## Computed density and volume per atom of crystals that contain lanthanum

Calculated density and volume per atom of 10 crystals that contain lanthanum are collected in the table. All values were obtained with PBEsol in VASP 6.6.1.

```
crystal      structure  density (g/cm³)  volume per atom (Å³)
La4Al3GaO12        R-3             6.77                11.017
LaBN2              P-1             5.95                12.396
LaAs3O8             Cm             5.41                12.573
Ba2LaSbO6          R-3             6.55                16.014
La3YN4           Pm-3m             6.80                17.148
LaIr2Si2        P4/nmm            11.12                17.300
NaLaPd10        P6/mmm             9.65                17.582
LaAuO2            R-3m             8.08                18.904
LaAl6           P4/nbm             3.53                20.218
La2Mg3Cd5         Amm2             6.04                25.078
```

No systematic trend connects the volume per atom with the density in the table. Density is the ratio of mean atomic mass to volume per atom. The conversion from u per Å³ to g/cm³ is a factor of 1.6605.